Calculated ionisation energy and electron affinity of single layers

The table below lists the ionisation energy and electron affinity of 16 single layers, all calculated with LDA in GPAW 26.7.0. These calculations start from structures that had already been relaxed with PBEsol.

```
crystal	ionisation energy (eV)	electron affinity (eV)
MoS2	6.226	4.4
AgBiCl4	6.198	4.8
PtSeS	6.058	4.7
SnPHS3	5.955	3.9
CrCoS2Br2	5.745	5.7
As2S3	5.724	3.7
AlBN2	5.687	1.6
AlN	5.583	2.0
WSe2	5.356	3.7
AlBP2	5.347	3.6
BiSb3Te3Se3	5.303	5.0
HfPtSe4	5.285	5.1
BiSb3Te4S2	5.279	4.6
MnBi2Se4	5.274	4.8
AlBAs2	5.197	3.8
AlBSb2	4.915	4.3
```

Of the crystals in the table, CrCoS2Br2 has the largest electron affinity, 5.7 eV, and AlBN2 the smallest, 1.6 eV. The electron affinity does not follow the ionisation energy in any clear way for these crystals.